### Calculated defect formation energy and maximum shift of a host atom of point defects in crystals that contain oxygen

We calculate the defect formation energy and maximum shift of a host atom of 10 point defects in crystals that contain oxygen. We use MACE-MPA-0 and run the calculations in MACE. The table below shows the results.

| crystal | crystal structure | defect | defect formation energy (eV) | max. shift of a host atom (Å) |
|---|---|---|---|---|
| NaLiO | P6_3/mmc | O interstitial, cell of 25 atoms | −0.482 | 0.7 |
| Li16Nb2N8O | R-3 | O interstitial, cell of 28 atoms | −0.410 | 0.5 |
| La2ReO5 | P4/n | Li interstitial, cell of 33 atoms | −0.397 | 0.3 |
| Ba2SrP2O8 | R-3m | Sr-on-Ba antisite, cell of 26 atoms | −0.043 | 0.1 |
| ZnO | P4_2/mnm | Cu interstitial, cell of 33 atoms | 2.318 | 0.5 |
| BaTaSbO6 | P312 | Sb interstitial, cell of 28 atoms | 2.324 | 2.1 |
| Na4SnO4 | P-1 | O vacancy (site 3 of 4), cell of 35 atoms | 3.267 | 0.6 |
| HfSnO4 | P2_1/m | O vacancy (next to 3 Sn), cell of 23 atoms | 3.418 | 0.3 |
| GeSnO4 | Pnc2 | O vacancy (next to 1 Ge and 2 Sn), cell of 23 atoms | 3.878 | 0.3 |
| Mg3Zn4CdO8 | Pm | Mg vacancy (site 2 of 3), cell of 31 atoms | 6.637 | 0.7 |

We find no clear link between the maximum shift of a host atom and the defect formation energy in these crystals. At the top of the maximum shift of a host atom scale stands the Sb interstitial in BaTaSbO6, with 2.1 Å. At the bottom stands the Sr-on-Ba antisite in Ba2SrP2O8, with 0.1 Å. Here the defects are neutral. We give their energies for atoms exchanged with the pure elements.